Calculated volume per atom and maximum atomic spin moment for crystals of space group Ima2

Here we look at 13 crystals of space group Ima2. The table shows their volume per atom and maximum atomic spin moment. We calculated these values with PBE+U, using VASP 6.6.1. One column is different from the others. The mean atomic mass comes from the formula, not from the calculations.

| crystal | mean atomic mass (u) | volume per atom (Å³) | max. spin moment of an atom (μB) |
|---|---|---|---|
| TaCrTlO6 | 59.26 | 16.1 | 0.0 |
| RbVWO6 | 46.25 | 14.9 | 0.0 |
| Mg2AlNiO5 | 23.81 | 10.1 | 1.3 |
| Ca2AlNiO5 | 27.31 | 12.0 | 1.5 |
| Sr2AlNiO5 | 37.88 | 13.4 | 1.6 |
| Na2NiBiF7 | 40.60 | 14.9 | 1.8 |
| Li2InCoF7 | 29.15 | 13.5 | 2.8 |
| Na2CrCdF7 | 31.22 | 15.0 | 2.9 |
| Ca2CrInO5 | 36.33 | 14.4 | 2.9 |
| Li2CdCoF7 | 28.93 | 12.9 | 3.3 |
| Na2VFeF7 | 25.98 | 13.8 | 3.8 |
| Sr2ScFeO5 | 39.56 | 14.7 | 4.2 |
| Nb2MnCdO7 | 42.29 | 13.3 | 4.7 |

A pattern appears when we sort by mean atomic mass. As the mean atomic mass becomes higher, the volume per atom mostly becomes larger. Some crystals may break the pattern. The trend has exceptions, and Nb2MnCdO7 and Na2CrCdF7 are one example. Nb2MnCdO7 has a higher mean atomic mass than Na2CrCdF7 (42.29 u versus 31.22 u). Still, the volume per atom of Nb2MnCdO7 is smaller (13.3 Å³ versus 15.0 Å³). Take the 3 crystals that contain aluminium. Their volume per atom averages 11.8 Å³. The other crystals average 14.3 Å³. Follow the volume per atom along Mg2AlNiO5 10.1 Å³, Ca2AlNiO5 12.0 Å³, Sr2AlNiO5 13.4 Å³. It increases each time the changing element moves one row down its group. Let us start with the volume per atom. TaCrTlO6 has the largest volume per atom in the table, at 16.1 Å³. Mg2AlNiO5 has the smallest, at 10.1 Å³.